### Calculated electron affinity, ionisation energy and band gap of films that contain tin

The table lists electron affinity, ionisation energy and band gap for 10 films that contain tin. All values were obtained from LAK calculations in VASP. The structures used here come from relaxations with r2SCAN.

| crystal | crystal structure | film | electron affinity (eV) | ionisation energy (eV) | band gap (eV) |
|---|---|---|---|---|---|
| SnSe(001) | rock salt | 12.0 Å | 3.1 | 4.186 | 1.1 |
| Si2Ge3Sn(010) | Imm2 | 6.1 Å, H-capped | 3.0 | 4.383 | 1.4 |
| Sn2TeSe(11-20) | R-3m | 8.7 Å | 3.6 | 4.610 | 1.0 |
| GeSnTeSe(11-20) | R3m | 6.3 Å | 4.1 | 4.819 | 0.8 |
| PtSnSe(001) | P2_13 | 12.7 Å | 4.5 | 5.146 | 0.7 |
| Si3Sn(11-20) | P3m1 | 4.0 Å, H-capped | 2.4 | 5.714 | 3.3 |
| SnSeS(110) | Imma | 10.6 Å | 5.0 | 6.086 | 1.0 |
| SnO2(001) | Fd-3m | 9.0 Å | 4.9 | 6.527 | 1.7 |
| Ge2SnO6(001) | C2/c | 7.9 Å | 5.8 | 7.496 | 1.7 |
| SnSiO4(100) | P-42_1m | 4.5 Å | 4.8 | 8.403 | 3.6 |

With 5.8 eV, the electron affinity of Ge2SnO6(001) is the largest in the set. At the other end, Si3Sn(11-20) has 2.4 eV. In general, electron affinity and ionisation energy rise together in this set. For Sn2TeSe(11-20) and Si3Sn(11-20), the trend is reversed: 3.6 eV against 2.4 eV in electron affinity, but 4.610 eV against 5.714 eV in ionisation energy, so the ionisation energy of Sn2TeSe(11-20) is lower. SnSeS(110) and SnSiO4(100) also deviate from this trend. Although SnSeS(110) has the larger electron affinity (5.0 eV against 4.8 eV for SnSiO4(100)), its ionisation energy is lower, at 6.086 eV compared with 8.403 eV. On average, electron affinity is 5.2 eV for the 3 crystals that contain oxygen and 3.7 eV for the rest.